The density of states near the Fermi level and work function shown for the following 13 films with (11-20) faces were obtained by calculation, with PBE as the method and SIESTA as the code. These calculations start from structures that had already been relaxed with LDA.

\begin{tabular}{lrrrr}
\hline
crystal & crystal structure & film & DOS within 0.2 eV of the Fermi level (states/eV per atom) & work function (eV) \\
\hline
Si2Ge5C(11-20) & P3m1 & 5.6 Å & 0.288 & 4.593 \\
LuAuGe(11-20) & P6\_3mc & 4.3 Å & 0.359 & 3.889 \\
CoNiSi4(11-20) & R-3m & 7.5 Å & 0.386 & 4.840 \\
Ge3C(11-20) & R3m & 5.4 Å & 0.426 & 4.538 \\
Al3NiPd(11-20) & P3m1 & 6.1 Å & 0.435 & 4.384 \\
Al3CoAu(11-20) & P3m1 & 6.1 Å & 0.450 & 4.438 \\
WMoN2(11-20) & P3m1 & 4.2 Å & 0.456 & 3.864 \\
Al4CuRu(11-20) & R-3m & 8.1 Å & 0.459 & 4.195 \\
HfTiTaN3(11-20) & P3m1 & 4.6 Å & 0.562 & 3.276 \\
TiTa3C3(11-20) & R3m & 7.7 Å & 0.579 & 3.451 \\
HfNbN2(11-20) & P-3m1 & 7.5 Å & 0.681 & 3.503 \\
TiMoN2(11-20) & P-6m2 & 7.1 Å & 0.761 & 3.690 \\
CoIr(11-20) & R-3m & 6.5 Å & 1.383 & 4.329 \\
\hline
\end{tabular}

As a rule, the work function is smaller where the density of states near the Fermi level is higher, though the trend is not strict. The trend does not hold for Al3CoAu(11-20) and LuAuGe(11-20). Although Al3CoAu(11-20) has a higher density of states near the Fermi level (0.450 states/eV per atom versus 0.359 states/eV per atom), its work function is larger, at 4.438 eV compared with 3.889 eV. The mean work function is 3.472 eV among the 3 crystals that contain titanium and 4.257 eV among those that do not. The work function is largest for CoNiSi4(11-20) and smallest for HfTiTaN3(11-20), with values of 4.840 eV and 3.276 eV.